### A table of crystals of three elements with their refractive index at 589 nm, refractive index at 193 nm and onset of strong absorption

Below are 7 crystals of three elements. Their refractive index at 589 nm, refractive index at 193 nm and onset of strong absorption come from r2SCAN (shifted to the QSGW gap) calculations carried out in VASP. The formula alone fixes the mean atomic mass, so this column is not a calculated result.

<table>
<tr><th>crystal</th><th>structure</th><th>refractive index at 589 nm</th><th>refractive index at 193 nm</th><th>mean atomic mass (u)</th><th>onset of absorption above 10 per μm (eV)</th></tr>
<tr><td>SiGeO4</td><td>I-4</td><td>1.43</td><td>1.5</td><td>27</td><td>10.69</td></tr>
<tr><td>GeCO4</td><td>I-4</td><td>1.58</td><td>1.7</td><td>25</td><td>10.15</td></tr>
<tr><td>PbTiO3</td><td>P4mm</td><td>2.28</td><td>3.3</td><td>61</td><td>5.67</td></tr>
<tr><td>GeSiO3</td><td>cubic perovskite</td><td>2.41</td><td>3.2</td><td>30</td><td>4.17</td></tr>
<tr><td>TiGeO3</td><td>cubic perovskite</td><td>2.88</td><td>2.4</td><td>34</td><td>4.07</td></tr>
<tr><td>MgSiAs2</td><td>I-42d</td><td>3.21</td><td>1.8</td><td>51</td><td>3.04</td></tr>
<tr><td>Ge3PbTe4</td><td>R3m</td><td>5.12</td><td>0.8</td><td>117</td><td>1.26</td></tr>
</table>

SiGeO4 has the highest onset of strong absorption in the table, 10.69 eV, and Ge3PbTe4 the lowest, 1.26 eV. Every crystal takes the opposite place in the order by refractive index at 589 nm to its place in the order by onset of strong absorption.